**Calculated work function and density of states near the Fermi level for films that contain lanthanum**

This brief collects calculated values of work function and density of states near the Fermi level for 9 films that contain lanthanum. All calculations were done with r2SCAN in VASP 6.6.1. The crystal structures had been relaxed with PBEsol before these calculations.

```
crystal,crystal structure,film,work function (eV),DOS within 0.2 eV of the Fermi level (states/eV per atom)
LaHg2(11-20),–,"8 Å, Hg at the surface",3.856,0.91
LaCo2P2(101),I4/mmm,7.1 Å,4.186,0.55
LaRh2B2C(100),I4/mmm,3.9 Å,3.690,0.36
LaNi2Ge2(100),I4/mmm,4.2 Å,3.931,0.82
LaRu2Si2(100),I4/mmm,6.3 Å,4.112,0.59
LaZnPd2(10-10),P6_3/mmc,11.4 Å,3.263,0.46
Ac3La2(110),–,"10 Å, La at the surface",2.950,1.72
LaSb(110),rock salt,6.8 Å,3.554,0.45
CaLaCd2(110),Heusler,5.4 Å,3.262,0.68
```

Among these crystals, LaCo2P2(101) has the largest work function (4.186 eV) and Ac3La2(110) the smallest (2.950 eV). There is no clear connection between the density of states near the Fermi level and the work function of these crystals.